The table below lists volume per atom and density of states near the Fermi level for 14 crystals of space group C2/m. All values were calculated with PBEsol in VASP.

```
crystal,volume per atom (Å³),DOS within 0.2 eV of the Fermi level (states/eV per atom)
Cr2Mo2C3,10.32,0.655
NbVNi6,11.34,0.531
Al6FeMo,14.14,0.544
TaW7,15.91,0.389
Al5CoNi2Rh2,12.30,0.459
NbMo2Se4,18.30,0.562
Ni6Pt,11.16,1.637
In2WMoAs2,17.55,0.712
BaSi2,24.48,0.371
MnFe2Ni3,10.62,1.383
Nb2W5,16.12,0.423
Li4AlAgSn2,18.95,0.251
Ti3Al2Co2,13.73,0.891
La5AsN4,20.37,0.133
```

Density of states near the Fermi level and volume per atom mostly move in opposite directions. Where the density of states near the Fermi level is higher, the volume per atom is usually smaller. In2WMoAs2 is one case that doesn't fit. Its density of states near the Fermi level of 0.712 states/eV per atom is higher than the 0.459 states/eV per atom of Al5CoNi2Rh2. Its volume per atom of 17.55 Å³ is larger than the 12.30 Å³ of Al5CoNi2Rh2. BaSi2 has the largest volume per atom in the table, at 24.48 Å³. Cr2Mo2C3 has the smallest, at 10.32 Å³. Averaged over the 4 crystals that contain nickel, the volume per atom is 11.36 Å³. For the rest it is 16.99 Å³.